# Defect formation energy, maximum shift of a host atom and gap between filled and empty levels for point defects in crystals that contain sulfur: calculated values

The table below gives the defect formation energy, maximum shift of a host atom and gap between filled and empty levels of 12 point defects in crystals that contain sulfur, as calculated with r2SCAN in the unnamed code.

| crystal | crystal structure | defect | defect formation energy (eV) | max. shift of a host atom (Å) | gap between filled and empty levels (eV) |
|---|---|---|---|---|---|
| Pb3SeS2 | C2/m | Se-on-S antisite (site 3 of 3), cell of 36 atoms | 0.0 | 0.06 | 0.7 |
| Pb7TeSeS5 | R3m | S vacancy (site 2 of 5), cell of 41 atoms | 2.4 | 0.11 | 0.3 |
| Al2S3 | Cc | Cu interstitial, cell of 31 atoms | 2.2 | 0.13 | 0.0 |
| Pb3TeSeS | P3m1 | Se-on-Pb antisite (next to 3 S and 3 Se), cell of 24 atoms | 2.5 | 0.19 | 0.8 |
| Na2Cu4S3 | C2/m | Na vacancy (13-fold site), cell of 35 atoms | 1.9 | 0.22 | 0.0 |
| KBiS2 | R-3m | Bi vacancy, cell of 27 atoms | 4.8 | 0.22 | 0.0 |
| Zn2Cd2HgS5 | R3m | S vacancy (next to 3 Cd and 1 Zn), cell of 29 atoms | 2.8 | 0.51 | 1.2 |
| ZnS | wurtzite | S vacancy, cell of 35 atoms | 4.2 | 0.55 | 2.5 |
| Zn3Hg2S5 | R3m | S vacancy (site 2 of 5), cell of 29 atoms | 4.1 | 0.60 | 0.9 |
| MgZnCd2S2O2 | Amm2 | Cd vacancy, cell of 31 atoms | 5.2 | 0.73 | 0.0 |
| Zn2CdHg3Se3S3 | P31m | Hg-on-Se antisite, cell of 36 atoms | 2.8 | 1.06 | 0.1 |
| Hf2Te3S3 | – | Hf vacancy (7-fold site), sheet, cell of 31 atoms | 5.1 | 1.07 | 0.0 |

The 5 crystals that contain zinc have a mean gap between filled and empty levels of 0.9 eV, and the others one of 0.3 eV. No clear relation between the gap between filled and empty levels and the defect formation energy can be seen in this table. Neutral defects were assumed throughout, with energies referred to exchange of atoms with the pure elements.